Volume per atom and density of states near the Fermi level of crystals of two elements

The table below lists the volume per atom and density of states near the Fermi level of 18 crystals of two elements, calculated with r2SCAN in GPAW.

| crystal | volume per atom (Å³) | DOS within 0.2 eV of the Fermi level (states/eV per atom) |
|---|---|---|
| Ge5C (P3m1) | 19.24 | 0.07 |
| Si3Sn5 (P3m1) | 29.09 | 0.11 |
| ZnAg (Fd-3m) | 15.80 | 0.24 |
| Ga2Cu (CdI2 type) | 14.95 | 0.24 |
| LiAl3 (Cu3Au type) | 16.04 | 0.30 |
| Al3Ag (Cu3Au type) | 16.51 | 0.32 |
| CdCu5 (P6/mmm) | 13.84 | 0.32 |
| LuAl3 (P6_3/mmc) | 18.39 | 0.33 |
| Al2Rh (P4/mmm) | 16.82 | 0.38 |
| MoB (Cmcm) | 10.31 | 0.42 |
| BaAs2 (P6/mmm) | 28.83 | 0.46 |
| SiSn (NiAs type) | 22.46 | 0.47 |
| HfP2 (P6/mmm) | 16.05 | 0.57 |
| AgMo (Cmmm) | 16.21 | 0.66 |
| VS2 (rutile) | 17.45 | 0.84 |
| WSi (CsCl type) | 14.08 | 1.05 |
| HfPb (CsCl type) | 23.19 | 1.11 |
| Ti3Ga (P4/mmm) | 16.45 | 1.14 |

The density of states near the Fermi level does not follow the volume per atom in any clear way in this set. For the 3 entries that contain silicon, the volume per atom averages 21.88 Å³. The remaining entries average 17.34 Å³.